# Crystals of space group F-43m compared by minimum direct gaps

The table below lists the minimum direct gaps of 8 crystals of space group F-43m, as calculated with B3LYP in VASP. The geometries were not optimised in this step, having previously been relaxed with PBE. It should be kept in mind that the mean atomic mass is determined by the formula, not by the calculations.

```
crystal    minimum direct gap (eV)  mean atomic mass (u)
GaCo4AuS8                     1.97                    54
HfSiO4                        6.56                    45
CsRbGeF6                      8.38                    45
CsRbSiF6                      9.25                    40
SnSiO4                        4.87                    35
TiGeO4                        6.27                    31
ZrSiO4                        6.65                    31
TiSiO4                        6.14                    23
```

Of the crystals listed, CsRbSiF6 has the largest minimum direct gap, at 9.25 eV, and GaCo4AuS8 the smallest minimum direct gap, at 1.97 eV. The table offers no clear connection between the minimum direct gap of a crystal and its mean atomic mass. With a minimum direct gap of 6.56 eV, HfSiO4 closely matches ZrSiO4 (6.65 eV), but the mean atomic mass of HfSiO4, 45 u, is clearly distinct from the 31 u of ZrSiO4. In the series TiSiO4 6.14 eV, ZrSiO4 6.65 eV, HfSiO4 6.56 eV, a single element is replaced by the next one down its group, but the minimum direct gap neither rises nor falls consistently.